Take 12 crystals of three elements. Their Young's modulus, elastic constant C12 and volume per atom were worked out with PBEsol in VASP 6.6.1, and that is what the table shows.

| crystal | structure | Young's modulus (GPa) | C12 (GPa) | volume per atom (Å³) |
|---|---|---|---|---|
| Zr3HfO8 | P-42m | 199 | 130.62 | 11.02 |
| Sc2SeO2 | I4/mmm | 99 | 63.96 | 14.47 |
| Ca3AsF3 | Pm-3m | 79 | 15.93 | 21.56 |
| LiTiO2 | P4/mmm | 332 | 180.92 | 8.47 |
| LiBiH6 | R-3 | 31 | 6.88 | 9.78 |
| Tl3I2Br | P4/mmm | 26 | 15.64 | 33.58 |
| LuY2N3 | P-3m1 | 327 | 86.41 | 13.85 |
| Cs4TiSe4 | P-43m | 17 | 7.49 | 39.44 |
| AgIO4 | I4_1/a | 35 | 51.47 | 13.55 |
| Si4SnC5 | R3m | 360 | 103.00 | 11.40 |
| HfPtGe | half-Heusler | 176 | 135.16 | 18.91 |
| MgSb2O6 | P-42_1m | 204 | 147.11 | 11.66 |

Of all the crystals here, the elastic constant C12 is highest for LiTiO2 (180.92 GPa) and lowest for LiBiH6 (6.88 GPa). Looking across the table, a higher elastic constant C12 tends to come with a higher Young's modulus. An exception is HfPtGe: its elastic constant C12 is higher than that of LuY2N3 (135.16 GPa against 86.41 GPa), yet its Young's modulus is lower (176 GPa against 327 GPa).